Below, the table shows the surface energy, ionisation energy and band gap of 13 films with (100) faces that contain phosphorus, as we calculate them with PBEsol in Quantum ESPRESSO.

| crystal | crystal structure | film | surface energy (J/m²) | ionisation energy (eV) | band gap (eV) |
|---|---|---|---|---|---|
| Ga5As4P(100) | Imm2 | 6.0 Å | 0.776 | 5.08 | 0.18 |
| AlGa4As4P(100) | Imm2 | 6.0 Å | 0.799 | 5.16 | 0.20 |
| Al2Ga3As2P3(100) | Imm2 | 5.9 Å | 0.891 | 5.32 | 0.22 |
| In2CuPS2(100) | I-4m2 | 8.0 Å | 0.560 | 4.84 | 0.33 |
| Al2Ga3Sb4P(100) | Imm2 | 8.5 Å | 0.612 | 4.67 | 0.35 |
| GaIn2P3(100) | I-4m2 | 10.1 Å | 0.737 | 5.14 | 0.87 |
| In5SbP4(100) | I-4m2 | 4.3 Å | 0.506 | 4.72 | 1.05 |
| Al5As4P(100) | I-4m2 | 8.0 Å | 0.834 | 5.42 | 1.05 |
| GaAlP2(100) | Pmn2_1 | 5.8 Å | 0.907 | 5.71 | 1.10 |
| AlGa2P3(100) | Imm2 | 7.7 Å | 0.914 | 5.50 | 1.18 |
| Al2Ga2P3Cl3(100) | C2 | 10.2 Å | 0.492 | 5.52 | 1.29 |
| Al2GaAs2P(100) | Imm2 | 4.0 Å | 0.671 | 5.55 | 1.81 |
| Al5As3P2(100) | I-4m2 | 4.0 Å | 0.719 | 5.70 | 1.90 |

The band gap and the ionisation energy mostly rise together: a larger band gap usually comes with a higher ionisation energy. In5SbP4(100) does not follow this trend. Its band gap is larger than that of Al2Ga3As2P3(100) (1.05 eV against 0.22 eV), but its ionisation energy is lower (4.72 eV against 5.32 eV). The highest ionisation energy we find is that of GaAlP2(100), 5.71 eV, and the lowest ionisation energy is that of Al2Ga3Sb4P(100), 4.67 eV.